The volume per atom and density of 10 crystals of three elements have been calculated with LDA, using CP2K. The results are collected in the following table. Unlike the other columns, the mean atomic mass follows directly from the formula.

| crystal | structure | volume per atom (Å³) | density (g/cm³) | mean atomic mass (u) |
|---|---|---|---|---|
| Ti3SiO8 | P-4m2 | 21.8 | 1.9 | 24.97 |
| Mg6GaSn | P4/mmm | 21.0 | 3.3 | 41.78 |
| Sc2PBr | P4/mmm | 17.5 | 4.8 | 50.20 |
| MgMn3Te4 | P-4m2 | 29.6 | 4.9 | 87.44 |
| TiIN | Pmmn | 20.0 | 5.2 | 62.92 |
| ZnCdO2 | Cmmm | 14.2 | 6.1 | 52.45 |
| GeSn2C | P6_3mc | 20.8 | 6.4 | 80.52 |
| BiSb3Te6 | Cm | 31.4 | 7.1 | 133.99 |
| Sn3PbO4 | Pmm2 | 17.2 | 7.6 | 78.42 |
| PbGeO3 | Cm | 14.2 | 7.7 | 65.57 |

- The highest density in the table is found for PbGeO3 (7.7 g/cm³), the lowest for Ti3SiO8 (1.9 g/cm³).
- Crystals with a higher mean atomic mass tend to have a higher density as well.
- An exception is found in MgMn3Te4 and PbGeO3: the mean atomic mass of MgMn3Te4 is higher (87.44 u against 65.57 u), yet its density is lower (4.9 g/cm³ against 7.7 g/cm³).
- Although the atoms of MgMn3Te4 are heavier on average, its density is lower than that of PbGeO3. The reason is that more room is taken up per atom in MgMn3Te4, 29.6 Å³ compared with 14.2 Å³, and density is given by the mean atomic mass over the volume per atom.